The table lists the calculated gap between filled and empty levels and maximum atomic spin moment of 10 point defects in crystals that contain aluminium, obtained with LDA in Quantum ESPRESSO. Structural relaxation was carried out beforehand with PBE.

```
crystal     crystal structure                                      defect  gap between filled and empty levels (eV)  max. spin moment of an atom (μB)
Al2O3                    R-3c                   N-doped, cell of 40 atoms                                      0.66                             0.540
AlN                  P6_3/mmc                   C-doped, cell of 32 atoms                                      0.00                             0.259
AlB2N3                     Cm   N vacancy (next to 1 B), cell of 29 atoms                                      0.10                             0.055
Mn4Al11                   P-1                  Mo-doped, cell of 30 atoms                                      0.00                             1.249
YScAl4N6                   Cm                                     8.33% C                                      0.02                             0.385
GaAlN2                   P3m1           Ga interstitial, cell of 37 atoms                                      0.07                             0.055
Al2GaInO6                  R3                In vacancy, cell of 39 atoms                                      0.00                             0.420
ScAl2Ga3N6               P31m                                    16.7% Pb                                      0.00                             0.143
YAl3Ga2N6                  Cm  Al vacancy (site 3 of 3), cell of 35 atoms                                      0.02                             0.468
RbAlF4                 P4/mbm                  Cd-doped, cell of 24 atoms                                      0.14                             0.194
```

In this set, the gap between filled and empty levels does not follow the maximum atomic spin moment in any clear way.